Point defects in crystals that contain boron: outward shift of the neighbours and maximum shift of a host atom

The values in the table are computed ones: the outward shift of the neighbours and maximum shift of a host atom of 9 point defects in crystals that contain boron, from r2SCAN runs in GPAW.

```
crystal,crystal structure,defect,mean outward shift of neighbours (Å),max. shift of a host atom (Å)
B2PN,P-4m2,"P-on-N antisite, cell of 32 atoms",0.3,0.26
AlBN2,R3m,"Al vacancy (site 2 of 2), cell of 31 atoms",0.1,0.15
HfB2,P6/mmm,"B vacancy, cell of 23 atoms",0.0,0.04
YSc3B8,P6/mmm,"Sc vacancy, cell of 23 atoms",0.0,0.04
NbB2,P6/mmm,"B vacancy, cell of 23 atoms",0.0,0.03
YB6,Pm-3m,"Y vacancy, cell of 27 atoms",0.0,0.01
SrB6,Pm-3m,"Sr vacancy, cell of 55 atoms",0.0,0.01
Ga2BAs3,P3m1,"B vacancy, cell of 23 atoms",-0.1,0.63
B6P,R-3m,"B-on-P antisite, cell of 28 atoms",-0.1,0.13
```

We looked for a trend between the maximum shift of a host atom and the outward shift of the neighbours here and found none worth stating.